Here you find 19 films with (110) faces with their density of states near the Fermi level and maximum atomic spin moment, all calculated with PBE using VASP.

| crystal | crystal structure | film | DOS within 0.2 eV of the Fermi level (states/eV per atom) | max. spin moment of an atom (μB) |
|---|---|---|---|---|
| Al5CoNi4(110) | P4/m | 4.6 Å | 0.647 | 0.2 |
| ZnAl3FeNi3(110) | P4mm | 10.3 Å | 0.663 | 2.0 |
| NiPd(110) | P4/mmm | 11.5 Å | 1.666 | 0.9 |
| Co2Ir(110) | – | 8 Å, Ir at the surface | 1.422 | 1.7 |
| Fe2Ni3(110) | I4/mmm | 7.1 Å | 1.098 | 3.0 |
| Fe3Ni2(110) | I4/mmm | 5.3 Å | 1.060 | 3.0 |
| V2Ni5Mo3Si5(110) | – | 10 Å, V at the surface | 1.304 | 1.8 |
| CoNi2Cu3(110) | Pmmm | 6.2 Å | 0.937 | 1.8 |
| NiAu(110) | P4/mmm | 6.3 Å | 1.417 | 0.6 |
| AlCoNi(110) | half-Heusler | 9.7 Å | 1.334 | 1.3 |
| FeNi(110) | – | 8 Å, Ni at the surface | 0.959 | 2.6 |
| NaCr2S4(110) | P2/m | 6.0 Å | 0.405 | 2.5 |
| CuAuPtRu(110) | Pmm2 | 4.5 Å | 1.219 | 0.3 |
| FeRu(110) | CsCl type | 4.2 Å | 1.471 | 2.8 |
| CrCo2Si(110) | Heusler | 8.0 Å | 0.987 | 2.7 |
| Fe(110) | fcc | 9.9 Å | 1.351 | 2.9 |
| ZrCrRu2(110) | P4/mmm | 4.5 Å | 1.276 | 2.3 |
| Co3Ir(110) | Cmc2_1 | 4.4 Å | 1.295 | 1.9 |
| AlFe3(110) | Fm-3m | 4.1 Å | 0.801 | 2.4 |

If I take only the 7 crystals that contain iron, the mean maximum atomic spin moment is 2.7 μB. Without them it is 1.5 μB. Density of states near the Fermi level does not follow maximum atomic spin moment here in any way I can make out.